### Substitution energy, density of states near the Fermi level, change in volume per atom and distance to the site's neighbours of point defects in crystals that contain nitrogen: calculated values

For 7 point defects in crystals that contain nitrogen, the substitution energy, density of states near the Fermi level, change in volume per atom and distance to the site's neighbours were calculated with the unnamed code at the HSE06 level. The results are given in the table.

```
crystal  crystal structure                      defect  substitution energy (eV)  DOS within 0.4 eV of the Fermi level (states/eV per atom)  change in volume (%)  mean distance to neighbours (Å)
Ti2N              I4_1/amd   F-doped, cell of 30 atoms                      1.56                                                        0.4                   0.5                            2.144
TiN              rock salt  Ba-doped, cell of 54 atoms                      9.13                                                        0.3                   4.2                            2.396
WN                 WC type  Bi-doped, cell of 36 atoms                      3.12                                                        0.3                   5.7                            2.455
MoN                 P6_3mc  Na-doped, cell of 32 atoms                      1.66                                                        0.3                   0.6                            2.225
YZrN2                 R-3m  Nb-doped, cell of 28 atoms                      1.67                                                        0.2                  -0.9                            2.317
Y4HfN5                I4/m   S-doped, cell of 30 atoms                      0.81                                                        0.1                   3.1                            2.588
NbN                WC type  Cr-doped, cell of 36 atoms                      3.16                                                        0.1                  -1.4                            2.178
```

Among the crystals listed, the change in volume per atom is largest for Bi-doped WN, at 5.7 %, and smallest for Cr-doped NbN, at -1.4 %. Crystals with a larger distance to the site's neighbours tend to have a larger change in volume per atom as well. Nb-doped YZrN2 goes against this: its distance to the site's neighbours is larger than that of F-doped Ti2N (2.317 Å against 2.144 Å), yet its change in volume per atom is smaller (-0.9 % against 0.5 %). All defects are neutral. Their energies are given for atoms exchanged with the pure elements.